Calculated substitution energy and distance to the site's neighbours of magnesium-doped crystals

For 19 magnesium-doped crystals, the substitution energy and distance to the site's neighbours were calculated with PET-OMat-S+D3(BJ) using UPET, and the results are collected in the following table.

\begin{tabular}{lrrrr}
\hline
crystal & crystal structure & defect & substitution energy (eV) & mean distance to neighbours (Å) \\
\hline
Al3InO6 & R3 & Mg-doped, cell of 40 atoms & -1.7 & 2.12 \\
Sb2Te2Se & R3m & Mg-doped, cell of 35 atoms & -1.7 & 2.89 \\
InB3Sb2P2 & R3m & Mg-doped, cell of 32 atoms & -0.7 & 2.39 \\
AlN & P6\_3/mmc & Mg-doped, cell of 32 atoms & 2.0 & 2.06 \\
CdCl2 & R-3m & Mg-doped, cell of 36 atoms & -2.3 & 2.53 \\
WS2 & P6\_3/mmc & Mg-doped, cell of 24 atoms & 2.8 & 2.47 \\
Ag3Br2Cl & P-3m1 & Mg-doped, cell of 24 atoms & -2.1 & 2.64 \\
LiTaO3 & R3c & Mg-doped, cell of 40 atoms & -0.7 & 2.09 \\
BiSb3Te3S3 & – & Mg-doped, sheet, cell of 20 atoms & -1.6 & 2.79 \\
ZnGeO3 & R-3 & Mg-doped, cell of 40 atoms & -3.0 & 2.04 \\
AlIn5As6 & Cm & Mg-doped, cell of 48 atoms & -0.2 & 2.57 \\
LiZnP & half-Heusler & Mg-doped, cell of 48 atoms & 0.9 & 2.48 \\
La2AgIrSb2 & R3m & Mg-doped, cell of 24 atoms & 0.6 & 3.04 \\
Na3Sb & P6\_3/mmc & Mg-doped, cell of 24 atoms & 0.7 & 3.30 \\
Ba2AgAuBi2 & P-6m2 & Mg-doped, cell of 24 atoms & 0.3 & 2.94 \\
BiSbTe2Se & Cm & Mg-doped, cell of 30 atoms & -1.1 & 2.94 \\
Al3InAs4 & P-43m & Mg-doped, cell of 32 atoms & 0.3 & 2.57 \\
RbLi2H3 & P-3m1 & Mg-doped, cell of 24 atoms & 0.6 & 2.04 \\
LiAlO2 & P4\_12\_12 & Mg-doped, cell of 32 atoms & 1.3 & 1.99 \\
\hline
\end{tabular}

Of all the entries, Mg-doped LiAlO2 shows the smallest distance to the site's neighbours and Mg-doped Na3Sb the largest, with values of 1.99 Å and 3.30 Å respectively. Knowing the substitution energy of a crystal in this table does not allow a reliable guess at its distance to the site's neighbours. If the table is divided into the 4 crystals that contain oxygen and the others, the mean distance to the site's neighbours of the two groups is 2.06 Å and 2.64 Å respectively.

Defect energies here refer to neutral defects and to atoms exchanged with the pure elements.